## A table of mean nearest-neighbour distance and formation energy for crystals of space group Cm that contain selenium

The table lists the mean nearest-neighbour distance and formation energy of 14 crystals of space group Cm that contain selenium, calculated with PBE+D4 in CP2K. The mean atomic mass is independent of the calculations, being determined by the formula.

```
crystal        mean nearest-neighbour distance (Å)  mean atomic mass (u)  formation energy (eV/atom)
Li3PSe3S                                    2.2641                 40.10                     −0.7891
MgZnSe2                                     2.4954                 61.91                     −0.9202
BiSb3Te4Se2                                 2.9196                124.26                     −0.2069
Ga3Tl3TeSe5                                 2.5383                112.06                     −0.3337
BiSb3Se2S4                                  2.7601                 86.04                     −0.3581
Cu2AuAsSeS3                                 2.3137                 71.77                     −0.1106
BiSb3Te2Se2S2                               2.8381                105.15                     −0.2505
Mg3CdSe2S2                                  2.4834                 50.92                     −1.1888
AlGa2Tl3TeSe5                               2.5328                108.50                     −0.3669
ZnCd3Te2SeS                                 2.5399                 96.11                     −0.5007
Cu2AuAsSe3S                                 2.3418                 83.49                     −0.0276
Li3PSeS3                                    2.2124                 28.37                     −0.9449
BiSb3Te3Se2S                                2.8859                114.71                     −0.2421
BiSb3TeSe2S3                                2.7934                 95.60                     −0.2787
```

Crystals with a larger mean nearest-neighbour distance tend to have a higher mean atomic mass as well. One departure from this trend concerns BiSb3Se2S4 and AlGa2Tl3TeSe5. Although the mean nearest-neighbour distance of BiSb3Se2S4 is larger (2.7601 Å versus 2.5328 Å), its mean atomic mass is lower (86.04 u versus 108.50 u). The same irregularity appears for BiSb3TeSe2S3 relative to Ga3Tl3TeSe5: a larger mean nearest-neighbour distance of 2.7934 Å, compared with 2.5383 Å, goes with a lower mean atomic mass of 95.60 u, compared with 112.06 u. At the top of the mean nearest-neighbour distance scale stands BiSb3Te4Se2 with 2.9196 Å, at the bottom Li3PSeS3 with 2.2124 Å.